Table of crystals that contain barium with their volume per atom and density

Below you'll find volume per atom and density for 10 crystals that contain barium. These are calculated values (MS-PBEl, run in VASP 6.6.1). The values for mean atomic mass follow from the formula alone and weren't calculated.

```
crystal	structure	volume per atom (Å³)	density (g/cm³)	mean atomic mass (u)
BaSrLi2Bi2	P-3m1	31.93	5.69	109.46
BaCaLi2Bi2	P-3m1	29.94	5.63	101.54
BaSi2	CdI2 type	25.70	4.17	64.50
BaIr2B2	I4/mmm	17.67	10.21	108.68
BaPt2B2	I4/mmm	17.63	10.35	109.82
BaRh2B2	I4/mmm	17.54	6.91	72.95
BaZrO3	cubic perovskite	15.09	6.09	55.31
BaSc2SnO6	P4/mmm	14.13	5.19	44.19
Ba2ZrTiO6	P4mm	14.10	6.00	50.97
BaTiO3	P4mm	13.11	5.91	46.64
```

At the top end for volume per atom is BaSrLi2Bi2 with 31.93 Å³. At the bottom is BaTiO3 with 13.11 Å³. Crystals with a higher mean atomic mass mostly have a larger volume per atom as well, though not in every case.

It doesn't hold for BaPt2B2 and BaCaLi2Bi2. With 109.82 u against 101.54 u, BaPt2B2 has the higher mean atomic mass of the two, yet its volume per atom (17.63 Å³) is smaller than that of BaCaLi2Bi2 (29.94 Å³). BaSrLi2Bi2 and BaIr2B2 have nearly the same mean atomic mass (109.46 u and 108.68 u), but clearly different values of volume per atom: 31.93 Å³ and 17.67 Å³. The mean volume per atom is 14.11 Å³ among the 4 crystals that contain oxygen and 23.40 Å³ among the remaining ones.